Results for point defects in crystals that contain oxygen: maximum atomic spin moment and maximum gap near the Fermi level

Below are maximum atomic spin moment and maximum gap near the Fermi level for 8 point defects in crystals that contain oxygen, as obtained from calculations with LDA in VASP 6.6.1. The geometries were taken from a previous relaxation with HSE06.

```
crystal  crystal structure                                    defect  max. spin moment of an atom (μB)  max. gap near the Fermi level (eV)
Al2O3                 Pbcn                Ge-doped, cell of 40 atoms                             0.340                                3.28
NbAlO4                C2/m                Sn-doped, cell of 36 atoms                             0.560                                3.47
Si2N2O              Cmc2_1  far pair of Nb dopants, cell of 40 atoms                             0.751                                2.58
BeO               P4_2/mnm                Au-doped, cell of 64 atoms                             0.464                                3.81
Nb2O5                 C2/c                 H-doped, cell of 28 atoms                             0.441                                2.29
MgSiO3                Pnma                As-doped, cell of 40 atoms                             0.346                                2.05
AlWO4                 C2/m                Br-doped, cell of 36 atoms                             0.274                                0.70
TiO2              I4_1/amd                 Y-doped, cell of 54 atoms                             0.150                                1.99
```

Of all entries, Au-doped BeO shows the largest maximum gap near the Fermi level (3.81 eV) and Br-doped AlWO4 the smallest (0.70 eV). Where the maximum atomic spin moment is larger, the maximum gap near the Fermi level is usually larger too. Si2N2O (far pair of Nb dopants) and Au-doped BeO do not follow this tendency. Si2N2O (far pair of Nb dopants) has the larger maximum atomic spin moment (0.751 μB against 0.464 μB), but its maximum gap near the Fermi level is smaller (2.58 eV against 3.81 eV).